Ionisation energy, work function and electron affinity computed for single layers

Listed below are 6 single layers with their ionisation energy, work function and electron affinity, as calculated with PBEsol in GPAW 26.7.0.

```
crystal,ionisation energy (eV),work function (eV),electron affinity (eV)
BSb,4.57,3.90,4.2
WMoTe2Se2,4.96,4.64,3.6
Hf2TeSe3,4.98,4.97,5.0
ZrTe2,5.52,4.93,5.3
GeSe2,5.88,5.56,5.9
TiSe2,6.08,5.34,5.7
```

The work function ranged from 3.90 eV for BSb to 5.56 eV for GeSe2. The table showed a tendency for crystals of larger work function to have a higher ionisation energy. An exception was Hf2TeSe3: its work function of 4.97 eV was larger than the 4.93 eV of ZrTe2, yet its ionisation energy, 4.98 eV, was lower than that of ZrTe2, 5.52 eV.